Results for crystals of space group Pmn2_1: calculated density, band gap and volume per atom

The table below lists the density, band gap and volume per atom of 7 crystals of space group Pmn2_1, calculated with PBE in VASP.

| crystal | density (g/cm³) | band gap (eV) | volume per atom (Å³) |
|---|---|---|---|
| CdHgSb2S4Cl2 | 5.04 | 1.423 | 24.89 |
| Si3Ge | 3.08 | 0.439 | 21.13 |
| NbSbO4 | 3.97 | 2.913 | 19.42 |
| HfIrSi2 | 11.51 | 0.000 | 15.39 |
| AlNiPtAs | 9.71 | 0.000 | 15.20 |
| PtRuSiGe | 10.91 | 0.000 | 15.10 |
| TaNbO5 | 5.90 | 2.199 | 14.22 |

Crystals that contain silicon, 3 in number, show a mean band gap of 0.146 eV, while the others show 1.634 eV. The data suggest an inverse tendency: where the band gap is larger, the density is usually lower. TaNbO5 and Si3Ge go against this tendency. TaNbO5 has the larger band gap of the two (2.199 eV against 0.439 eV). Yet its density is higher: 5.90 g/cm³ against 3.08 g/cm³.

It is known that PBE slightly overestimates volumes and, accordingly, underestimates densities.